## Calculated formation energy, minimum optical phonon frequency and lattice parameter a of crystals of space group I4/m that contain oxygen

Listed below are the formation energy, minimum optical phonon frequency and lattice parameter a of 6 crystals of space group I4/m that contain oxygen, each computed at the SevenNet-0 level with SevenNet.

| crystal | formation energy (eV/atom) | min. optical phonon at Γ (cm⁻¹) | a (Å) |
|---|---|---|---|
| Na4PtO4 | −1.193 | 106 | 7.44 |
| Sr2ZrHfO6 | −3.345 | −83 | 5.81 |
| Sr2HfSnO6 | −2.852 | −80 | 5.77 |
| Sr2HfNbO6 | −3.068 | −39 | 5.76 |
| Ca2ZrHfO6 | −3.299 | −172 | 5.69 |
| Mg2ZrHfO6 | −2.802 | −281 | 5.62 |

- With 106 cm⁻¹, Na4PtO4 showed the highest minimum optical phonon frequency of all entries. At the other end, the minimum optical phonon frequency of Mg2ZrHfO6 was −281 cm⁻¹.
- When the crystals were compared pairwise, the one with the higher minimum optical phonon frequency usually also had the larger lattice parameter a.
- For Sr2HfNbO6 and Sr2ZrHfO6, the relation was reversed: Sr2HfNbO6 had the higher minimum optical phonon frequency (−39 cm⁻¹, compared with −83 cm⁻¹), yet its lattice parameter a (5.76 Å) was smaller than that of Sr2ZrHfO6 (5.81 Å).
- The series Mg2ZrHfO6 −281 cm⁻¹, Ca2ZrHfO6 −172 cm⁻¹, Sr2ZrHfO6 −83 cm⁻¹ differed only in one element, taken from successive rows of the same group, and the minimum optical phonon frequency grew monotonically.

Negative values in the table denote imaginary phonon frequencies, which indicated that the structure was not stable in this form.